Calculations with WC in GPAW 26.7.0 were carried out for 13 crystals with the rock-salt structure. The table gives the resulting mean nearest-neighbour distance and bulk modulus. The mean atomic mass requires no calculation of the crystal, as it is fixed by the chemical formula.

| crystal | mean nearest-neighbour distance (Å) | mean atomic mass (u) | bulk modulus (GPa) |
|---|---|---|---|
| PbSe | 3.05 | 143 | 55 |
| PdSe | 2.61 | 93 | 128 |
| ZnO | 2.13 | 41 | 190 |
| CeS | 2.81 | 86 | 97 |
| BaO | 2.76 | 77 | 78 |
| LiI | 2.96 | 67 | 23 |
| BaSe | 3.28 | 108 | 40 |
| BaS | 3.18 | 85 | 47 |
| AlP | 2.52 | 29 | 108 |
| LaTe | 3.20 | 133 | 63 |
| LaS | 2.91 | 85 | 91 |
| PtSe | 2.61 | 137 | 150 |
| TaC | 2.22 | 96 | 343 |

In general, the mean nearest-neighbour distance is smaller where the bulk modulus is higher, with some exceptions. One departure from the trend concerns LaTe and LiI. With a bulk modulus of 63 GPa, LaTe lies above LiI at 23 GPa, but its mean nearest-neighbour distance, 3.20 Å, is larger than that of LiI, 2.96 Å. No crystal in the table exceeds the bulk modulus of TaC, which is 343 GPa, and none falls below that of LiI, which is 23 GPa. Along the series BaO 78 GPa, BaS 47 GPa, BaSe 40 GPa, in which a single element is exchanged for the one below it in its group, the bulk modulus becomes smaller at each step.